For 7 crystals that contain carbon, we calculated the mean nearest-neighbour distance, effective hole mass and density with HSE06+D3, using VASP. The results are collected in the table. The column with the mean atomic mass was not calculated in the simulations but taken from the formula of each crystal.

| crystal | mean atomic mass (u) | mean nearest-neighbour distance (Å) | hole mass (mₑ) | density (g/cm³) |
|---|---|---|---|---|
| H27SeC17 (P-1) | 6.90 | 1.13 | 3.1 | 1.371 |
| Te2C (Pnma) | 89.07 | 1.90 | 0.7 | 3.885 |
| H6C8O (P2_1) | 7.88 | 1.17 | 4.0 | 1.333 |
| H4C8N (P-1) | 8.78 | 1.17 | 3.2 | 1.383 |
| AuCN (P6mm) | 74.33 | 1.41 | 1.6 | 6.691 |
| H4CSN2 (P2_1/c) | 9.51 | 1.14 | 2.9 | 1.329 |
| Te2C (P4_2/mnm) | 89.07 | 1.90 | 0.7 | 3.666 |

If you split the table into the 4 crystals that contain hydrogen and the rest, the mean effective hole mass is 3.3 mₑ for the first group and 1.0 mₑ for the second. On the whole, the mean atomic mass falls as the effective hole mass rises: where the effective hole mass is larger, the mean atomic mass is mostly lower. H6C8O and H27SeC17 go against this tendency. The effective hole mass is 4.0 mₑ for H6C8O and 3.1 mₑ for H27SeC17, so it is larger for H6C8O, but the mean atomic mass of H6C8O is higher: 7.88 u compared with 6.90 u.